I computed the mean nearest-neighbour distance, Debye temperature and band gap of 9 crystals that contain scandium at the PBE level with Quantum ESPRESSO, and the table below summarizes the values. The mean atomic mass in the table is not a result of the calculations but follows directly from the chemical formula.

| crystal | structure | mean nearest-neighbour distance (Å) | elastic Debye temperature (K) | mean atomic mass (u) | band gap (eV) |
|---|---|---|---|---|---|
| ScAuSn | half-Heusler | 2.82 | 262.6 | 120 | 0.1 |
| ScAlP2 | P3m1 | 2.43 | 321.1 | 33 | 1.7 |
| ScSi3 | Cu3Au type | 2.80 | 476.8 | 32 | 0.0 |
| ScAl3 | Cu3Au type | 2.90 | 605.4 | 31 | 0.0 |
| ScGa3N4 | Pm-3m | 2.18 | 688.0 | 39 | 0.0 |
| Sc2Ti2O7 | Fd-3m | 2.00 | 716.4 | 27 | 2.3 |
| Sc2AlInN4 | Cmmm | 2.18 | 732.4 | 36 | 1.0 |
| Sc2AlN3 | I4/mmm | 2.10 | 915.6 | 26 | 0.3 |
| Sc3AlN4 | Pm-3m | 2.22 | 915.8 | 27 | 0.4 |

Crystals with a larger mean nearest-neighbour distance tend to have a lower Debye temperature, although the trend is not without exceptions. The tendency does not hold for Sc3AlN4 and Sc2Ti2O7. The mean nearest-neighbour distance of Sc3AlN4 is larger (2.22 Å, against 2.00 Å for Sc2Ti2O7). Its Debye temperature is higher (915.8 K, against 716.4 K). A similar departure occurs for ScAl3 relative to ScAlP2: the mean nearest-neighbour distance is larger for ScAl3 (2.90 Å versus 2.43 Å), but the Debye temperature is higher for ScAl3 (605.4 K versus 321.1 K). Sc3AlN4 has the highest Debye temperature in the table, at 915.8 K, while the lowest Debye temperature, 262.6 K, belongs to ScAuSn. Separating the 4 crystals that contain nitrogen from the rest gives mean Debye temperatures of 813.0 K and 476.5 K, respectively.

With PBE, calculated band gaps usually come out smaller than experiment.